# Calculated values of volume per atom and density: crystals that contain indium

Listed here are 17 crystals that contain indium together with their volume per atom and density, as calculated in UPET at the PET-MAD-S 1.6+D3(BJ) level. The mean atomic mass is not a calculated result but follows directly from the formula.

```
crystal       structure  mean atomic mass (u)  volume per atom (Å³)  density (g/cm³)
Al2GaInN4            Cm                    37                 11.75            5.203
InAlN2             P3m1                    42                 12.76            5.526
Y2Sc2GaInN6          C2                    45                 12.34            6.013
InGaZnO4            R3m                    45                 11.54            6.453
Ga7InP8            P3m1                    53                 20.60            4.286
Y2InN3            P-3m1                    56                 13.77            6.728
Ga5InAsP5          P3m1                    58                 21.22            4.521
AlIn7As2P6           C2                    73                 25.26            4.793
Ga2In2TeSeS2         P3                    80                 26.70            4.973
In2SeS              R3m                    85                 27.68            5.110
In2TeS           Pmn2_1                    97                 27.77            5.820
AlGaIn6Sb6P2       Imm2                    99                 30.54            5.364
Al2In3Sb5         I-4m2                   101                 32.15            5.203
GaIn3Sb3P          Amm2                   101                 30.46            5.523
In3Sb2P            Imm2                   103                 31.05            5.517
AlIn2Sb3           P3m1                   104                 32.54            5.289
InSbI6               R3                   125                 39.82            5.203
```

- The volume per atom is largest for InSbI6, at 39.82 Å³, and smallest for InGaZnO4, at 11.54 Å³.
- As a rule, though not always, a higher mean atomic mass comes with a larger volume per atom.
- The tendency does not hold for InGaZnO4 and InAlN2. Although InGaZnO4 has a higher mean atomic mass (45 u, against 42 u for InAlN2), its volume per atom of 11.54 Å³ is smaller than the 12.76 Å³ of InAlN2.
- Splitting the table, the 4 crystals that contain nitrogen give a mean volume per atom of 12.65 Å³, while the others give 27.49 Å³.